**A table of maximum shift of a host atom and maximum gap near the Fermi level for point defects in crystals that contain selenium**

For 8 point defects in crystals that contain selenium we calculated the maximum shift of a host atom and maximum gap near the Fermi level with PBE+D3(BJ), using VASP 6.6.1, and the results are collected in the table below.

| crystal | crystal structure | defect | max. shift of a host atom (Å) | max. gap near the Fermi level (eV) |
|---|---|---|---|---|
| HfSeS | P3m1 | S vacancy, cell of 26 atoms | 0.32 | 0.9 |
| WMoSe2S2 | Cm | Mo-on-W antisite (next to 2 S and 4 Se), cell of 24 atoms | 0.01 | 0.8 |
| ZrSe2 | CdI2 type | Zr vacancy, +0.75% biaxial strain in the (0001) plane, cell of 26 atoms | 1.03 | 0.5 |
| Ga2In2Se3S | R3m | Ga-on-In antisite (site 1 of 2), cell of 32 atoms | 0.17 | 0.4 |
| W4SeS7 | Pm | S vacancy (site 1 of 7), cell of 23 atoms | 0.05 | 0.4 |
| HfSnSe2S2 | P2/m | S-on-Sn antisite, cell of 24 atoms | 0.21 | 0.3 |
| InSe | R3m | In-on-Se antisite (site 2 of 2), cell of 28 atoms | 0.23 | 0.3 |
| BiSb3Te3Se3 | R3m | Se vacancy (next to 6 Sb), cell of 29 atoms | 0.29 | 0.3 |

We see no clear connection between the maximum shift of a host atom and the maximum gap near the Fermi level among these crystals. The Zr vacancy in ZrSe2 stands out with the largest maximum shift of a host atom, 1.03 Å, whereas the smallest value, 0.01 Å, is found for the Mo-on-W antisite in WMoSe2S2. For the 5 crystals that contain sulfur, the mean maximum shift of a host atom comes to 0.15 Å, and for the rest it comes to 0.52 Å.